### Density, shear modulus and volume per atom in crystals that contain ruthenium

Here we compare 15 crystals that contain ruthenium. We calculate their density, shear modulus and volume per atom with MACE-MPA-0, using MACE.

```
crystal              density (g/cm³)  shear modulus (GPa)  volume per atom (Å³)
Li4Ru3MoP4 (Amm2)              4.859                   31                 15.69
CoNiRuSi6 (Imm2)               5.150                   31                 13.87
CoRuSi4 (C2/m)                 5.437                   46                 13.86
MgRuO3 (Pnma)                  5.569                   57                 10.34
Ba2SrRu3O9 (P4/mmm)            6.819                   60                 13.14
Ta3NbRu4 (Pmmm)               13.336                   67                 16.19
AlCuRu2 (Pmm2)                 8.951                   76                 13.57
BaSrTiRuO6 (P4/nmm)            6.056                   78                 12.88
CoRuB2 (P2_1/m)                8.515                   79                  8.85
Co3Cu2Ru (P3m1)                9.449                   79                 11.86
TiTaCo5Ru (Pmm2)              10.452                   91                 12.40
RuMoSi2Ge2 (Amm2)              7.864                   93                 14.02
TaAlCoRu (P4mm)               10.916                   96                 13.99
AgRu3 (Cmmm)                  11.715                  107                 14.57
Ru3W (Cu3Au type)             13.866                  181                 14.58
```

The density and the shear modulus mostly go up together in this table. Ta3NbRu4 and RuMoSi2Ge2 break the tendency. The density is higher for Ta3NbRu4 (13.336 g/cm³, against 7.864 g/cm³), while the shear modulus is lower for Ta3NbRu4 (67 GPa, against 93 GPa).